Crystals that contain hydrogen: Young's modulus, elastic constant C11 and elastic constant C12

This table contains the Young's modulus, elastic constant C11 and elastic constant C12 of 6 crystals that contain hydrogen. All values were obtained from calculations with PW91 in SIESTA 5.4.2.

| crystal | Young's modulus (GPa) | C11 (GPa) | C12 (GPa) |
|---|---|---|---|
| VH2 (fluorite) | 240.40 | 298.0 | 122.49 |
| NbH2 (fluorite) | 199.06 | 267.5 | 131.06 |
| GaH2F (P4/mmm) | 96.78 | 137.8 | 11.19 |
| LaH2 (fluorite) | 86.40 | 88.2 | 48.19 |
| ScH2F (P4/mmm) | 71.35 | 121.7 | 3.98 |
| InH2F (P4/mmm) | 67.52 | 112.0 | 11.04 |

Among these crystals, the elastic constant C12 is highest for NbH2 (131.06 GPa) and lowest for ScH2F (3.98 GPa). The Young's modulus and the elastic constant C12 tend to increase together: crystals with a higher Young's modulus mostly show a higher elastic constant C12.

The tendency does not hold for VH2 and NbH2. The Young's modulus is 240.40 GPa for VH2 and 199.06 GPa for NbH2, but the elastic constant C12 of VH2, 122.49 GPa, is lower than the 131.06 GPa of NbH2. The mean elastic constant C12 is 8.74 GPa for the 3 crystals that contain fluorine and 100.58 GPa for those that do not.